Calculated lattice parameter a and density of crystals of space group Pmm2 that contain germanium

Calculations with Tersoff in LAMMPS 22 Jul 2025 give the lattice parameter a and density for the 7 crystals of space group Pmm2 that contain germanium in the table below. The mean atomic mass column is read off the formula of each crystal and was not calculated.

| crystal | a (Å) | mean atomic mass (u) | density (g/cm³) |
|---|---|---|---|
| SiGe7 | 3.980 | 67.06 | 4.998 |
| Si3Ge | 3.881 | 39.22 | 3.155 |
| Si7Ge | 3.862 | 33.65 | 2.748 |
| Si11Ge | 3.855 | 31.80 | 2.610 |
| Si3Ge5 | 3.939 | 55.93 | 4.299 |
| SiGe | 3.920 | 50.36 | 3.930 |
| Si5Ge3 | 3.900 | 44.79 | 3.550 |

Every crystal stands at the same place whether we sort by mean atomic mass or by lattice parameter a. The lattice parameter a is largest for SiGe7, at 3.980 Å, and smallest for Si11Ge, at 3.855 Å.